Listed below are 10 crystals that contain silicon together with their density of states near the Fermi level and longitudinal speed of sound. The values come from PBE calculations performed in CP2K. Unlike the other columns, the mean atomic mass is obtained from the formula rather than from the calculations.

| crystal | structure | DOS within 0.2 eV of the Fermi level (states/eV per atom) | longitudinal speed of sound (km/s) | mean atomic mass (u) |
|---|---|---|---|---|
| Si4Ge3C | P-43m | 0.1 | 6.9 | 42.78 |
| Hf2SiC | P4/mmm | 0.2 | 5.3 | 99.27 |
| ZrSiCN | P4/mmm | 0.2 | 8.7 | 36.33 |
| ScIrSi3 | I4mm | 0.3 | 5.3 | 64.29 |
| PtSi | wurtzite | 0.3 | 3.4 | 111.58 |
| SiGe | I-4m2 | 0.4 | 6.2 | 50.36 |
| Nb2CrSi6 | C222 | 0.4 | 8.2 | 45.15 |
| SrIn2Si2 | I4/mmm | 0.4 | 3.6 | 74.69 |
| YPd2Si2 | I4/mmm | 0.5 | 5.4 | 71.58 |
| TaVSi2 | Pmmm | 0.6 | 5.9 | 72.02 |

The highest longitudinal speed of sound in the table belongs to ZrSiCN (8.7 km/s), and the lowest to PtSi (3.4 km/s). In general, the longitudinal speed of sound falls as the mean atomic mass rises, though not in every case. TaVSi2 and ScIrSi3 run counter to this tendency. TaVSi2 has the higher mean atomic mass of the two, 72.02 u against 64.29 u, but a higher longitudinal speed of sound, 5.9 km/s against 5.3 km/s. Averaged over the 3 crystals that contain carbon, the longitudinal speed of sound is 7.0 km/s. The remaining crystals average 5.4 km/s.